### Ionisation energy, electron affinity and band gap of films with (111) faces

This table gives calculated values of the ionisation energy, electron affinity and band gap for 12 films with (111) faces. All calculations were carried out with PBE in ABINIT.

```
crystal        crystal structure                     film  ionisation energy (eV)  electron affinity (eV)  band gap (eV)
Si(111)                  diamond          6.3 Å, H-capped                     4.9                     3.5            1.4
Rb2S(111)                      –   9 Å, Rb at the surface                     2.9                     1.2            1.7
SrH2(111)               fluorite                   13.5 Å                     4.1                     2.6            1.4
SrF2(111)                      –   10 Å, F at the surface                     7.7                     1.4            6.3
Rb2SnBr6(111)              Fm-3m                    6.4 Å                     6.4                     4.7            1.7
RbNaS(111)                     –   9 Å, Na at the surface                     4.1                     2.5            1.6
CsRbS(111)                     –   9 Å, Cs at the surface                     2.5                     1.0            1.5
Sr3Cl2F4(111)                  –  10 Å, Cl at the surface                     8.6                     3.2            5.4
RbKS(111)                      –    9 Å, K at the surface                     3.3                     1.4            1.9
PbF2(111)               fluorite                    3.5 Å                     6.9                     3.3            3.6
Cs2SnCl6(111)              Fm-3m                   18.6 Å                     6.8                     4.2            2.7
Sr3H2F4(111)                   –   10 Å, H at the surface                     5.6                     1.2            4.4
```

Sr3Cl2F4(111) has the highest ionisation energy in the table, at 8.6 eV, whereas the lowest ionisation energy belongs to CsRbS(111), at 2.5 eV. As the ionisation energy becomes higher, the band gap mostly becomes larger too, with some exceptions. The trend does not hold everywhere. Compare Si(111) and Rb2S(111), with an ionisation energy of 4.9 eV and 2.9 eV respectively. Although Si(111) has the higher ionisation energy, its band gap of 1.4 eV is smaller than the 1.7 eV found for Rb2S(111). The mean ionisation energy is 3.2 eV among the 4 crystals that contain sulfur and 6.4 eV among the remainder.